### Shear modulus and lattice parameter a in a set of crystals of space group P-4m2 that contain phosphorus

The table lists 6 crystals of space group P-4m2 that contain phosphorus with their shear modulus and lattice parameter a, calculated with WC in SIESTA.

| crystal | shear modulus (GPa) | a (Å) |
|---|---|---|
| GaAlP2 | 48.37 | 3.881 |
| GaInP2 | 38.88 | 4.018 |
| Ga3CuP2Se2 | 36.96 | 3.906 |
| Ga3CuP2Te2 | 30.69 | 4.045 |
| AlInSbP | 29.33 | 4.263 |
| In4Sb3P | 22.19 | 4.513 |

A higher shear modulus tends to go with a smaller lattice parameter a in this table. The tendency does not hold for GaInP2 and Ga3CuP2Se2. Although GaInP2 has the higher shear modulus, 38.88 GPa compared with 36.96 GPa, its lattice parameter a of 4.018 Å is larger than the 3.906 Å of Ga3CuP2Se2. Averaged over the 3 crystals that contain indium, the lattice parameter a is 4.265 Å. For the remaining crystals the mean is 3.944 Å.